### Table of Fermi velocities for crystals with the wurtzite structure

For 14 crystals with the wurtzite structure, we report the Fermi velocities as obtained from calculations with r2SCAN, run in GPAW. The mean atomic mass in the table is not a result of the calculations but follows directly from the chemical formula.

| crystal | mean Fermi velocity (×10⁵ m/s) | mean atomic mass (u) |
|---|---|---|
| YSe | 1.6 | 84 |
| PdO | 3.2 | 61 |
| WC | 3.6 | 98 |
| WAs | 3.7 | 129 |
| WN | 4.1 | 99 |
| InS | 4.2 | 73 |
| PtS | 4.4 | 114 |
| WP | 4.6 | 107 |
| PdSe | 4.8 | 93 |
| RuAs | 5.3 | 88 |
| PdTe | 5.6 | 117 |
| RhGe | 6.8 | 88 |
| GaSi | 9.0 | 49 |
| PtSi | 9.7 | 112 |

No clear trend connects the Fermi velocity with the mean atomic mass here. Among the crystals listed, the highest Fermi velocity belongs to PtSi (9.7 ×10⁵ m/s) and the lowest Fermi velocity to YSe (1.6 ×10⁵ m/s).